The following table gives calculated values of maximum gap near the Fermi level and change in volume per atom for 8 point defects in crystals that contain selenium. All calculations used PBE+D4 and were run in CP2K.

```
crystal,crystal structure,defect,max. gap near the Fermi level (eV),change in volume (%)
Zn2TeSe,Pm,"I-doped, cell of 24 atoms",0.928,2.389
Zn3Cd2SeS4,R3m,"Br-doped, cell of 30 atoms",0.500,3.276
Se,P3_121,"Cl-doped, +3% biaxial strain in the (0001) plane, cell of 27 atoms",0.279,-0.624
Te4Se5,P1,6.25% I,0.222,1.181
GaIn3Se4,P3m1,"Te-doped, cell of 32 atoms",0.249,1.399
Cd4SeS3,P3m1,6.25% In,0.508,1.126
Cd4TeSe2S,Pmm2,12.5% P,0.417,-0.938
Sr4Se3S,R-3m,"P-doped, cell of 32 atoms",2.014,0.598
```

Of all entries, Br-doped Zn3Cd2SeS4 has the largest change in volume per atom (3.276 %) and Cd4TeSe2S with 12.5% P the smallest (-0.938 %). Plotting the maximum gap near the Fermi level against the change in volume per atom for these entries gives no recognizable trend.